Results for the mean nearest-neighbour distance and electron affinity of films that contain titanium

Using Quantum ESPRESSO and PBEsol, we determined the mean nearest-neighbour distance and electron affinity of 9 films that contain titanium. The table summarizes these results.

```
crystal         crystal structure                   film  mean nearest-neighbour distance (Å)  electron affinity (eV)
Ti2N2O(010)                Cmc2_1                  6.0 Å                                1.795                    2.66
ZrTiPb2O6(010)               Amm2                 12.0 Å                                2.029                    3.12
HfTiO4(100)                     –  8 Å, O at the surface                                1.895                    3.83
TiZnO3(11-20)                 R-3                  7.6 Å                                1.881                    3.99
ZrTiO4(100)                 I-4m2                  5.8 Å                                1.890                    4.03
TiWAsP(010)                  Imm2                  6.6 Å                                2.434                    4.61
TiO2(001)                  P2_1/c                  9.9 Å                                1.835                    4.93
ZrTiS4(010)                P2_1/m                  3.7 Å                                2.312                    4.99
TiGeO4(010)                  Cmmm                  9.6 Å                                1.880                    6.70
```

The electron affinity and the mean nearest-neighbour distance did not follow each other in any evident way. The crystals TiO2(001) and ZrTiS4(010) had nearly the same electron affinity (4.93 eV and 4.99 eV) but clearly different values of mean nearest-neighbour distance (1.835 Å and 2.312 Å). Among these crystals, the mean nearest-neighbour distance was largest for TiWAsP(010), with 2.434 Å, and smallest for Ti2N2O(010), with 1.795 Å.